Below are the lattice parameter a and lattice parameter b of 7 crystals of space group Imma that contain gallium, each obtained from a PBE calculation in GPAW.

\begin{tabular}{lrr}
\hline
crystal & a (Å) & b (Å) \\
\hline
GaTlAu & 6.0247 & 6.4014 \\
LuGaSb & 4.9511 & 7.7263 \\
AlGaH6 & 6.4754 & 6.5613 \\
LuGaGe & 5.2492 & 5.7564 \\
ScHfAlGa & 6.1293 & 8.0391 \\
LuGaSn & 5.2667 & 6.6928 \\
LuGaPb & 5.2835 & 7.1426 \\
\hline
\end{tabular}

ScHfAlGa has the largest lattice parameter b in the table (8.0391 Å), and LuGaGe has the smallest lattice parameter b (5.7564 Å). Across these crystals, the lattice parameter b does not follow the lattice parameter a in any clear way.